Here are 10 crystals that contain cobalt with their net spin moment per atom, degree of spin polarisation near the Fermi level and density of states near the Fermi level. None of these numbers were measured. They come from PBEsol calculations run in SIESTA 5.4.2. The atom positions and cell shapes come from an earlier relaxation with PBE. No calculation went into the mean atomic mass. The formula determines it.

| crystal | structure | net moment per atom (μB) | mean atomic mass (u) | degree of spin polarisation (%) | DOS within 0.2 eV of the Fermi level (states/eV per atom) |
|---|---|---|---|---|---|
| CoNi2Pt | C2/m | 0.875 | 93 | 72.9 | 1.300 |
| Co3Cu2 | P3m1 | 0.957 | 61 | 59.4 | 0.844 |
| MnFe5Co | Cm | 2.114 | 56 | 41.0 | 0.961 |
| MnCoGe | P6_3/mmc | 1.022 | 62 | 9.4 | 0.774 |
| CoNiCu2 | P2/m | 0.514 | 61 | 65.7 | 1.076 |
| CoNi2Pd | R3m | 0.845 | 71 | 73.5 | 1.352 |
| MnCoCu3Pd3 | Pmm2 | 0.856 | 78 | 70.2 | 1.117 |
| Fe2CoCu | Pmmm | 1.703 | 59 | 62.1 | 0.918 |
| FeCoNi | I4mm | 1.699 | 58 | 77.4 | 1.333 |
| Co2NiCu | Pmm2 | 0.999 | 60 | 71.0 | 1.093 |

Crystals with a higher degree of spin polarisation near the Fermi level mostly have a higher density of states near the Fermi level as well. The rule is not strict, though. Co3Cu2 and MnFe5Co go against the trend. The degree of spin polarisation near the Fermi level is 59.4 % for Co3Cu2 and 41.0 % for MnFe5Co. But the density of states near the Fermi level is 0.844 states/eV per atom for Co3Cu2 and 0.961 states/eV per atom for MnFe5Co, so it is lower for Co3Cu2. On average, the density of states near the Fermi level is 1.231 states/eV per atom for the 5 crystals that contain nickel, and 0.923 states/eV per atom for the others. At the top for density of states near the Fermi level stands CoNi2Pd, with 1.352 states/eV per atom. At the bottom stands MnCoGe, with 0.774 states/eV per atom.